**The densities of states near the Fermi level of crystals that contain germanium**

For this report, the densities of states near the Fermi level of 14 crystals that contain germanium were calculated with r2SCAN+D3(BJ) using VASP, and the results are collected in the following table. The crystal structures used here had already been relaxed with r2SCAN before these calculations were carried out. The mean atomic mass is included for comparison, and it is obtained from the chemical formula rather than from the calculations.

| crystal | structure | DOS within 0.2 eV of the Fermi level (states/eV per atom) | mean atomic mass (u) |
|---|---|---|---|
| GePb2C | R3m | 0.225 | 124.76 |
| GePb5C4 | P3m1 | 0.222 | 115.67 |
| HgGeSnO | R3m | 0.145 | 101.98 |
| GeSn | wurtzite | 0.017 | 95.67 |
| LaAlGe | I4_1md | 0.188 | 79.51 |
| Cu2GeSe3 | Imm2 | 0.128 | 72.77 |
| Cu3Ge | Pmmn | 0.266 | 65.82 |
| CaGe2 | rutile | 0.279 | 61.78 |
| CaSiGe | R3m | 0.185 | 46.93 |
| Si3GeSnC3 | Cm | 0.064 | 38.95 |
| Na6ZnGe2 | C2/m | 0.043 | 38.73 |
| SiGeC | Ima2 | 0.347 | 37.58 |
| Si4GeC3 | Amm2 | 0.093 | 27.63 |
| Si3GeC6 | Cm | 0.082 | 22.90 |

The mean atomic mass does not follow the density of states near the Fermi level in any obvious pattern across this set of crystals. Taking only the 3 crystals that contain tin, the mean density of states near the Fermi level is 0.075 states/eV per atom, while for the remaining crystals it is 0.187 states/eV per atom. The two ends of the range of density of states near the Fermi level are SiGeC, with the highest density of states near the Fermi level of 0.347 states/eV per atom, and GeSn, with the lowest density of states near the Fermi level of 0.017 states/eV per atom.